Table of defect formation energy and maximum shift of a host atom for point defects in crystals that contain nitrogen

This table gives the defect formation energy and maximum shift of a host atom for 7 point defects in crystals that contain nitrogen. The values come from calculations with PBE, done in VASP.

```
crystal   crystal structure                                      defect  defect formation energy (eV)  max. shift of a host atom (Å)
Al3As3N8                 Pm   N vacancy (site 4 of 8), cell of 27 atoms                          −0.1                          0.469
InN                wurtzite            H interstitial, cell of 37 atoms                           0.6                          0.675
Al3PN2                 Imm2           Li interstitial, cell of 31 atoms                           1.0                          0.271
HfTiN2               P4/mmm                Ti vacancy, cell of 31 atoms                           2.3                          0.100
AlN                wurtzite            H interstitial, cell of 37 atoms                           2.8                          0.039
Al3InN4               Pm-3m  N vacancy (next to 6 Al), cell of 31 atoms                           5.3                          0.054
ScAlInN3               P3m1                Al vacancy, cell of 23 atoms                           7.0                          0.179
```

In most cases, a higher defect formation energy goes with a smaller maximum shift of a host atom. Compare the Al vacancy in ScAlInN3 with the H interstitial in AlN. The defect formation energy is higher for the Al vacancy in ScAlInN3 (7.0 eV) than for the H interstitial in AlN (2.8 eV). Still, the maximum shift of a host atom of the Al vacancy in ScAlInN3 is larger, at 0.179 Å against 0.039 Å. The defect formation energy ranges from −0.1 eV for the N vacancy in Al3As3N8 to 7.0 eV for the Al vacancy in ScAlInN3. If only the 3 crystals that contain indium are counted, the mean defect formation energy is 4.3 eV. The other crystals give a mean of 1.5 eV.

Only neutral defects are considered. Atoms removed or added are exchanged with the pure elements.